**Calculated volume per atom and density for crystals of space group C2/m**

The table gives volume per atom and density of 12 crystals of space group C2/m. These are calculated values, obtained with r2SCAN in the unnamed code. The mean atomic mass is not a calculated result. It follows from the formula.

```
crystal     volume per atom (Å³)  mean atomic mass (u)  density (g/cm³)
Zn2Al5                      15.6                  38.0            4.037
Sc5AlN6                     10.9                  28.0            4.261
Li2AlGaO4                    8.4                  21.8            4.312
Na2Cu2TeO6                  12.3                  36.1            4.882
In2Si2O7                    12.0                  36.2            5.010
HfTiO4                      12.7                  48.4            6.336
GaInAg2O4                   13.3                  58.0            7.230
MoAs2                       17.0                  81.9            8.023
Ni3Sn4                      17.7                  93.0            8.705
Co3Pd2PtO6                  10.2                  56.7            9.208
Cu5Ir                       12.1                  85.0           11.700
TaW6                        16.2                 183.4           18.858
```

The trend is positive. Crystals whose mean atomic mass is higher usually show a larger volume per atom. The trend fails for Co3Pd2PtO6 and Na2Cu2TeO6. Of the two, Co3Pd2PtO6 has the higher mean atomic mass, at 56.7 u against 36.1 u. Yet its volume per atom of 10.2 Å³ is smaller than the 12.3 Å³ of Na2Cu2TeO6. For crystals that contain oxygen (6 of them), the average volume per atom is 11.5 Å³. For the others it is 14.9 Å³.

Caveat: a calculated result does not mean the crystal can be made. Some of these crystals exist only on paper.